The table lists the density, mean nearest-neighbour distance and minimum direct gap of 16 crystals that contain niobium, calculated with PBEsol in Quantum ESPRESSO 7.5. The mean atomic mass is not a calculated result but follows from the formula.

```
crystal                density (g/cm³)  mean nearest-neighbour distance (Å)  mean atomic mass (u)  minimum direct gap (eV)
AgNbO3 (C2/m)                    5.131                                1.982                  49.8                      1.3
NbAsO4 (Pna2_1)                  4.890                                1.856                  38.6                      2.9
Ba3Nb2PbO9 (P6_3/mmc)            6.352                                2.153                  63.3                      2.8
KCaZrNbO6 (F-43m)                4.520                                2.160                  35.9                      2.4
NbAu3Se4 (P-43m)                 7.726                                2.527                 125.0                      0.9
YNbO4 (Cmmm)                     5.196                                2.018                  41.0                      2.5
NbGaPb2O6 (P4/mmm)               8.930                                2.109                  67.3                      1.1
NbAlO4 (C2/m)                    4.322                                1.863                  30.6                      3.8
NaNb2AgO6 (R3)                   5.717                                1.996                  41.3                      2.0
Sr2NbGaO6 (P4/mmm)               5.822                                2.095                  43.4                      1.5
K2NbBiO6 (Fm-3m)                 5.832                                2.169                  47.6                      0.4
KCaNbSnO6 (F-43m)                4.994                                2.146                  38.7                      3.5
TaNbSe5 (P2/m)                   5.665                                2.426                  95.5                      0.4
Nb2SnO6 (P-3m1)                  6.559                                2.056                  44.5                      1.3
BaSrScNbO6 (R3)                  5.710                                2.133                  45.9                      3.0
AgNbO3 (P4/mbm)                  6.929                                2.083                  49.8                      0.8
```

A larger minimum direct gap tends to go with a lower mean atomic mass. Ba3Nb2PbO9 and Nb2SnO6 run against this: Ba3Nb2PbO9 has the larger minimum direct gap (2.8 eV against 1.3 eV), yet its mean atomic mass is higher (63.3 u against 44.5 u).